### Point defects in crystals that contain silver: substitution energy, change in volume per atom and distance to the site's neighbours

This table gives substitution energy, change in volume per atom and distance to the site's neighbours for 8 point defects in crystals that contain silver. Calculations done in the unnamed code at the PBE level.

```
crystal,crystal structure,defect,substitution energy (eV),change in volume (%),mean distance to neighbours (Å)
NaLiAg2O2,C2/c,"Co-doped, cell of 24 atoms",3.111,1.26,1.99
Ag2O,Pn-3m,"N-doped, cell of 24 atoms",2.953,-1.17,2.02
Ag2S,Cmcm,"N-doped, cell of 24 atoms",3.330,-3.61,2.15
TaAgS3,Cmcm,"Re-doped, cell of 30 atoms",3.264,-1.14,2.53
Cu8Ag3AuSn4,Cm,"Li-doped, cell of 32 atoms",-0.808,-1.04,2.81
AlAgSe2,I2_12_12_1,"Hg-doped, −1.5% biaxial strain in the (100) plane, cell of 32 atoms",1.012,1.41,2.82
AlAg6Bi,Pmm2,"Si-doped, cell of 32 atoms",0.948,-0.10,2.95
InAg3,Cu3Au type,"Sn-doped, cell of 32 atoms",0.166,0.56,3.01
```

N-doped Ag2S has the highest substitution energy in the table, 3.330 eV. Li-doped Cu8Ag3AuSn4 has the lowest, −0.808 eV. Trend: larger distance to the site's neighbours, lower substitution energy. It holds for most rows, not all. N-doped Ag2S is an exception with respect to Co-doped NaLiAg2O2. Its distance to the site's neighbours is larger (2.15 Å against 1.99 Å), but its substitution energy is higher (3.330 eV against 3.111 eV).

Only neutral defects are considered. Atoms are exchanged with the pure elements.